The table below lists effective hole mass and band gap for 10 crystals of space group Cm that contain sulfur, calculated with r2SCAN+rVV10 in VASP 6.6.1. Before the calculations, each structure was relaxed with r2SCAN+D3(BJ). The mean atomic mass column is derived from the formula and was not calculated.

| crystal | mean atomic mass (u) | hole mass (mₑ) | band gap (eV) |
|---|---|---|---|
| Ga4SeS3 | 57 | 0.4 | 1.8 |
| Ga8Se5S3 | 66 | 0.4 | 1.6 |
| Al4Se3S | 47 | 0.5 | 1.5 |
| Al8Se5S3 | 44 | 0.6 | 1.5 |
| Ga4Se3S | 68 | 0.4 | 1.5 |
| Al6Te2Se3S | 57 | 0.5 | 1.4 |
| SnSeS | 77 | 0.4 | 1.0 |
| In8Se5S3 | 88 | 0.3 | 1.0 |
| WMo3Se2S6 | 68 | 0.8 | 0.9 |
| Hf2SnSe4S2 | 95 | 0.4 | 0.7 |

Mean atomic mass generally runs against band gap: crystals whose band gap is larger mostly have a lower mean atomic mass. Ga4SeS3 and Al8Se5S3 do not fit this pattern. Band gap is larger for Ga4SeS3 (1.8 eV against 1.5 eV), while its mean atomic mass is higher (57 u against 44 u). Calculations like these say nothing about whether every crystal here can be made, and some are known only on paper.